### Results for films with (110) faces that contain platinum: mean nearest-neighbour distance, work function, density of states near the Fermi level and surface energy

The values in the table come from PBEsol calculations in GPAW and give the mean nearest-neighbour distance, work function, density of states near the Fermi level and surface energy of 13 films with (110) faces that contain platinum.

| crystal | crystal structure | film | mean nearest-neighbour distance (Å) | work function (eV) | DOS within 0.2 eV of the Fermi level (states/eV per atom) | surface energy (J/m²) |
|---|---|---|---|---|---|---|
| NaInPtPb(110) | F-43m | 7.3 Å | 2.91 | 3.17 | 0.5 | 0.341 |
| LiSc2Pt(110) | Heusler | 6.9 Å | 2.77 | 3.53 | 1.2 | 1.379 |
| Li2GaPt(110) | F-43m | 8.5 Å | 2.55 | 3.90 | 0.4 | 1.068 |
| LiTiFePt(110) | F-43m | 6.2 Å | 2.50 | 3.93 | 1.0 | 1.838 |
| Ga4Pt(110) | Ccce | 10.1 Å | 2.50 | 4.16 | 0.3 | 0.810 |
| Ga2Pt(110) | antifluorite | 4.2 Å | 2.54 | 4.61 | 0.5 | 1.172 |
| MnPt(110) | P4/mmm | 10.1 Å | 2.64 | 4.74 | 0.7 | 2.077 |
| AlPt(110) | CsCl type | 6.5 Å | 2.60 | 4.84 | 0.4 | 1.213 |
| Pt2SiGe(110) | P4mm | 7.3 Å | 2.47 | 5.03 | 0.3 | 0.865 |
| CoPt(110) | P4/mmm | 5.6 Å | 2.59 | 5.28 | 1.7 | 2.624 |
| Ni3Pt(110) | P4/mmm | 3.7 Å | 2.37 | 5.37 | 1.7 | 2.434 |
| PtRh(110) | P4/mmm | 3.8 Å | 2.62 | 5.65 | 1.8 | 2.459 |
| AuPt(110) | P4/mmm | 5.9 Å | 2.78 | 5.66 | 0.9 | 1.672 |

The surface energy ranges from 0.341 J/m² for NaInPtPb(110) to 2.624 J/m² for CoPt(110). On the whole, the density of states near the Fermi level rises with the surface energy, with some exceptions. The tendency does not hold for MnPt(110) and LiSc2Pt(110). With 2.077 J/m² against 1.379 J/m², MnPt(110) has the higher surface energy, yet its density of states near the Fermi level is lower: 0.7 states/eV per atom against 1.2 states/eV per atom. Of the crystals in the table, 3 contain gallium. Their mean surface energy is 1.017 J/m², that of the others 1.690 J/m².